The mean nearest-neighbour distance and surface energy of films with (11-20) faces

Here we collect 12 films with (11-20) faces and list their mean nearest-neighbour distance and surface energy. All values were calculated with PBEsol, using Quantum ESPRESSO.

| crystal | crystal structure | film | mean nearest-neighbour distance (Å) | surface energy (J/m²) |
|---|---|---|---|---|
| TaNbC(11-20) | P3m1 | 7.8 Å | 2.11 | 3.54 |
| ZrMoP2(11-20) | P-6m2 | 9.9 Å | 2.45 | 2.32 |
| CoNiSi2Ge2(11-20) | R3m | 3.9 Å | 2.31 | 1.39 |
| LaCu2(11-20) | P6/mmm | 8.6 Å | 2.62 | 1.30 |
| LiBiO3(11-20) | R-3c | 8.1 Å | 1.96 | 1.17 |
| MgZn2O3(11-20) | P3m1 | 9.7 Å | 1.92 | 1.16 |
| YAlN2(11-20) | P3m1 | 6.9 Å | 1.97 | 0.98 |
| MgZn2CdO4(11-20) | P3m1 | 8.3 Å | 1.95 | 0.95 |
| CaSi2(11-20) | CdI2 type | 7.8 Å | 2.62 | 0.87 |
| InAg(11-20) | P3m1 | 7.8 Å | 2.79 | 0.58 |
| AlGaAsN(11-20) | R3m | 7.0 Å | 2.02 | 0.23 |
| CdPb4Te4S(11-20) | R3m | 4.4 Å | 2.86 | 0.22 |

In this table there is no clear relation between surface energy and mean nearest-neighbour distance.